Computed Fermi velocities, crystals with the Heusler structure

Calculated Fermi velocities for 7 crystals with the Heusler structure are tabulated here. Method: AM05, program: Elk 10.4.9. These calculations use structures previously relaxed with PBE. The mean atomic mass is not a calculated result. It follows from the formula.

| crystal | mean Fermi velocity (×10⁵ m/s) | mean atomic mass (u) |
|---|---|---|
| MnAlFe2 | 1.2 | 48.40 |
| AlNi2Ge | 7.1 | 54.25 |
| AlFe2Mo | 1.8 | 58.66 |
| MnNi2Ge | 4.0 | 61.24 |
| VCo2Sn | 1.5 | 71.88 |
| Ni2RuGe | 1.6 | 72.77 |
| AlFe2W | 1.8 | 80.63 |

The Fermi velocity spans 1.2 ×10⁵ m/s (MnAlFe2) to 7.1 ×10⁵ m/s (AlNi2Ge). No clear link between the mean atomic mass and the Fermi velocity is visible here.